Band gaps in crystals that contain cadmium

This table covers 12 crystals that contain cadmium. It gives their band gaps, calculated with rSCAN. The program was VASP. A relaxation with PBE preceded these calculations. Mean atomic mass comes from the chemical formula alone, not from the calculations.

```
crystal	structure	band gap (eV)	mean atomic mass (u)
Mg5CdO6	C2/m	3.425	27.49
AlIn3Cd2O8	R-3m	1.550	51.73
CdZnS2	Pmc2_1	1.889	60.48
CdS	zinc blende	1.444	72.23
Cd7SeS6	R3m	1.066	75.59
MgCd2Se3	P6_3mc	1.459	81.01
Cd2SbCl	R-3m	0.000	95.51
Cd4TeSe3	P-43m	0.834	101.77
Cd2TeSe	P-4m2	0.806	107.85
ZnCdTe2	Pmc2_1	1.234	108.25
CdTe	zinc blende	1.017	120.00
CdPbTe2	Pmn2_1	0.756	143.70
```

There is a negative tendency. Where the mean atomic mass is higher, the band gap is mostly smaller. Compare CdTe and Cd2SbCl. The mean atomic mass of CdTe is higher: 120.00 u against 95.51 u. But its band gap is larger: 1.017 eV against 0.000 eV.